Here we have 12 crystals that contain arsenic. Their minimum optical phonon frequency, formation energy and isotopically pure lattice thermal conductivity at 300 K were computed with PBEsol, using VASP 6.6.1.

| crystal | structure | min. optical phonon at Γ (cm⁻¹) | formation energy (eV/atom) | lattice thermal conductivity at 300 K, single isotopes (W/(m K)) |
|---|---|---|---|---|
| Ga4AsP3 | P-43m | 88.56 | -0.377 | 45.5 |
| Al3GaAs2P2 | P-4m2 | 80.70 | -0.452 | 38.8 |
| Ga4As3P | P-43m | 75.71 | -0.333 | 33.9 |
| Al3AsP2 | P3m1 | 74.25 | -0.520 | 46.2 |
| MgGeAs2 | I-42d | 62.50 | -0.231 | 9.1 |
| Ca2AsI | R-3m | 62.11 | -1.498 | 1.9 |
| Ga3AlAs4 | Amm2 | 57.46 | -0.337 | 30.4 |
| CuGeAsSe | R3m | 52.54 | -0.135 | 13.9 |
| KZnAs | P6_3/mmc | 45.50 | -0.440 | 3.2 |
| Al4Sb3As | R3m | 41.49 | -0.163 | 26.5 |
| KSnAs | P6_3mc | 33.81 | -0.392 | 2.7 |
| Al2In2BiAs3 | Amm2 | 22.01 | -0.165 | 6.9 |

On the whole, the isotopically pure lattice thermal conductivity at 300 K follows the minimum optical phonon frequency: a crystal with a higher minimum optical phonon frequency usually has a higher isotopically pure lattice thermal conductivity at 300 K. The tendency does not hold for Ca2AsI compared with Al4Sb3As. Although the minimum optical phonon frequency of Ca2AsI is higher, at 62.11 cm⁻¹ against 41.49 cm⁻¹, its isotopically pure lattice thermal conductivity at 300 K of 1.9 W/(m K) is lower than the 26.5 W/(m K) of Al4Sb3As.

Of all entries, Al3AsP2 has the highest isotopically pure lattice thermal conductivity at 300 K, at 46.2 W/(m K), and Ca2AsI the lowest, at 1.9 W/(m K). Averaged over the 4 crystals that contain phosphorus, the isotopically pure lattice thermal conductivity at 300 K is 41.1 W/(m K), compared with 11.8 W/(m K) for the rest.